The 7 crystals of space group Fm-3m below are listed with their Young's modulus, elastic constant C44, density and lattice parameter a, computed by PET-MAD-S 1.6+D3(BJ) in UPET 0.3.1.

| crystal | Young's modulus (GPa) | C44 (GPa) | density (g/cm³) | a (Å) |
|---|---|---|---|---|
| Ba2TiPbO6 | 229.9 | 89.7 | 7.4 | 8.2612 |
| Cs2TaNbS6 | 130.8 | 45.8 | 5.2 | 9.7825 |
| V2CdO6 | 263.0 | 78.6 | 5.1 | 7.3863 |
| Rb2TaNbS6 | 120.5 | 38.8 | 4.6 | 9.7104 |
| SrV2O6 | 331.6 | 117.9 | 4.6 | 7.4498 |
| Cs7KF8 | 31.7 | 8.2 | 4.5 | 11.8166 |
| Cs2SnF6 | 42.3 | 19.0 | 4.4 | 9.0839 |

Crystals with a higher Young's modulus tend to have a higher elastic constant C44. An exception is V2CdO6: its Young's modulus is higher than that of Ba2TiPbO6 (263.0 GPa against 229.9 GPa), yet its elastic constant C44 is lower (78.6 GPa against 89.7 GPa). The Young's modulus ranges from 31.7 GPa for Cs7KF8 to 331.6 GPa for SrV2O6.